Table 1 lists the longitudinal speed of sound, Poisson's ratio and elastic constant C12 of 7 elemental crystals. I calculated all values with vdW-DF-cx in VASP.

| crystal | structure | longitudinal speed of sound (km/s) | Poisson's ratio | C12 (GPa) |
|---|---|---|---|---|
| Ir | fcc | 5.6 | 0.242 | 257.7 |
| Pt | fcc | 4.2 | 0.395 | 250.2 |
| Co | fcc | 6.4 | 0.292 | 187.7 |
| Pd | fcc | 4.7 | 0.382 | 181.5 |
| Ge | diamond | 4.9 | 0.225 | 42.7 |
| Sn | diamond | 3.5 | 0.283 | 31.4 |
| Se | P3_121 | 3.3 | 0.233 | 11.4 |

As a rule, though not without exception, a crystal with a higher longitudinal speed of sound also has a higher elastic constant C12 here. An exception is Ge: its longitudinal speed of sound of 4.9 km/s is higher than that of Pt (4.2 km/s), but its elastic constant C12 is lower, 42.7 GPa compared with 250.2 GPa.